Using UPET at the PET-OMAD-S level, I obtained the density and mean nearest-neighbour distance for 10 crystals that contain chlorine, as tabulated below. Note on the mass column: these values follow from the formulas and were not computed.

```
crystal              structure  density (g/cm³)  mean nearest-neighbour distance (Å)  mean atomic mass (u)
KCl                zinc blende              1.5                                3.013                  37.3
CsSrCl3       cubic perovskite              3.1                                3.036                  65.4
Na2ICl                  P4/mmm              3.1                                3.025                  52.1
K2TlBiCl6                Fm-3m              3.3                                2.969                  70.4
K2PbClF6                 Fm-3m              3.4                                2.406                  43.5
K2PtCl6                 P4/mnc              3.5                                2.532                  54.0
Cs2HgGeCl6                Amm2              4.3                                2.762                  75.2
Zn2CdHgP2Cl2              Pmm2              4.9                                2.393                  72.1
Cu2ICl                   P-4m2              5.4                                2.386                  72.4
Cu4I3Cl                  P-43m              5.7                                2.427                  83.8
```

A higher mean atomic mass mostly goes along with a higher density in this set. Compare CsSrCl3 and K2PbClF6. The mean atomic mass of CsSrCl3 is higher (65.4 u against 43.5 u), but its density is lower (3.1 g/cm³ against 3.4 g/cm³), contrary to the tendency. Although the atoms of CsSrCl3 are heavier, it is the less dense of the two, because they take up more room: 35.3 Å³ per atom against 21.1 Å³ for K2PbClF6. Since density is the mean atomic mass divided by the volume per atom, this larger volume fully accounts for the result. K2TlBiCl6 and K2PtCl6 form a further counterexample. Here K2TlBiCl6 has the higher mean atomic mass, 70.4 u compared with 54.0 u for K2PtCl6, whereas its density, 3.3 g/cm³, is lower than the 3.5 g/cm³ found for K2PtCl6. The atoms of K2TlBiCl6 occupy more room than those of K2PtCl6 (35.6 Å³ against 25.7 Å³ per atom). Because density is the mean atomic mass divided by the volume per atom, this is why K2TlBiCl6 is less dense, in spite of its heavier atoms.